Calculated here with PET-MAD-S 1.6 in UPET 0.3.1: longitudinal speed of sound and elastic constant C11 of 17 crystals that contain germanium, one row per crystal. Unlike the other columns, the mean atomic mass was not obtained from the calculations. It follows from the formula.

| crystal | structure | longitudinal speed of sound (km/s) | C11 (GPa) | mean atomic mass (u) |
|---|---|---|---|---|
| GeSn6Pb9 | R3m | 2.8 | 58.88 | 166 |
| GeSn2Pb3 | P3m1 | 2.9 | 62.22 | 155 |
| HgGeTe2 | R-3m | 3.0 | 78.47 | 132 |
| Ge5SnTeSe5 | P3m1 | 3.2 | 78.56 | 84 |
| GeTe | R3m | 3.3 | 83.33 | 100 |
| Li2MoGeS6 | R-3 | 5.3 | 93.14 | 37 |
| ZnGeTe2 | R-3m | 3.8 | 94.55 | 98 |
| Ge5Pb | I-4m2 | 3.9 | 95.16 | 95 |
| La2Au2GePb | P3m1 | 3.1 | 114.36 | 159 |
| Ge3C | P3m1 | 5.6 | 163.16 | 57 |
| Si4Ge3C | P-43m | 6.9 | 164.90 | 43 |
| LuPdGe | P6_3mc | 4.0 | 196.51 | 118 |
| RuSiGe | P4/nmm | 5.7 | 241.92 | 67 |
| TaIrGe | half-Heusler | 4.6 | 265.62 | 149 |
| ZrGe | rock salt | 4.9 | 268.89 | 82 |
| Mo2Si3Ge | P4mm | 7.6 | 354.70 | 58 |
| Si4GeC5 | I-4 | 10.6 | 391.66 | 25 |

- Si4GeC5 has the highest elastic constant C11 of the set, 391.66 GPa, while the lowest elastic constant C11 is that of GeSn6Pb9, 58.88 GPa.
- Crystals with a higher elastic constant C11 tend to have a higher longitudinal speed of sound as well, though not in every case.
- Compared with Si4Ge3C, ZrGe has a higher elastic constant C11, 268.89 GPa against 164.90 GPa, and nevertheless a lower longitudinal speed of sound, 4.9 km/s against 6.9 km/s.
- A further pair goes against the trend as well. Compared with Li2MoGeS6, La2Au2GePb has the higher elastic constant C11, 114.36 GPa against 93.14 GPa, but its longitudinal speed of sound, at 3.1 km/s, is lower than the 5.3 km/s of Li2MoGeS6.
- Those that contain silicon, 4 in number, average an elastic constant C11 of 288.30 GPa. For the other crystals the mean is 127.14 GPa.